### Crystals of two elements, computed Fermi velocity, minimum optical phonon frequency, maximum zone-centre phonon frequency without LO shift and volume per atom

For 6 crystals of two elements, the Fermi velocity, minimum optical phonon frequency, maximum zone-centre phonon frequency without LO shift and volume per atom were calculated in SIESTA 5.4.2 with WC. The results are tabulated here.

\begin{tabular}{lrrrrr}
\hline
crystal & structure & mean Fermi velocity (×10⁵ m/s) & min. optical phonon at Γ (cm⁻¹) & max. phonon at Γ, no LO shift (cm⁻¹) & volume per atom (Å³) \\
\hline
AlIn3 & P4/mmm & 10.34 & 32 & 185 & 23.78 \\
Ag3Sn & Cu3Au type & 11.81 & 96 & 161 & 18.48 \\
NiAu3 & Cu3Au type & 4.48 & 102 & 200 & 15.54 \\
MgSi2 & CdI2 type & 8.94 & 138 & 443 & 19.38 \\
Fe3Au & Cu3Au type & 3.45 & 149 & 278 & 12.99 \\
TiAl & P4/mmm & 3.62 & 268 & 313 & 15.93 \\
\hline
\end{tabular}

In most cases, the Fermi velocity is higher where the volume per atom is larger. One case against the trend: for AlIn3 the volume per atom is 23.78 Å³ and the Fermi velocity is 10.34 ×10⁵ m/s, for Ag3Sn the volume per atom is 18.48 Å³ and the Fermi velocity is 11.81 ×10⁵ m/s. The larger volume per atom here comes with the lower Fermi velocity. AlIn3 has the largest volume per atom in the table (23.78 Å³), and Fe3Au has the smallest volume per atom (12.99 Å³).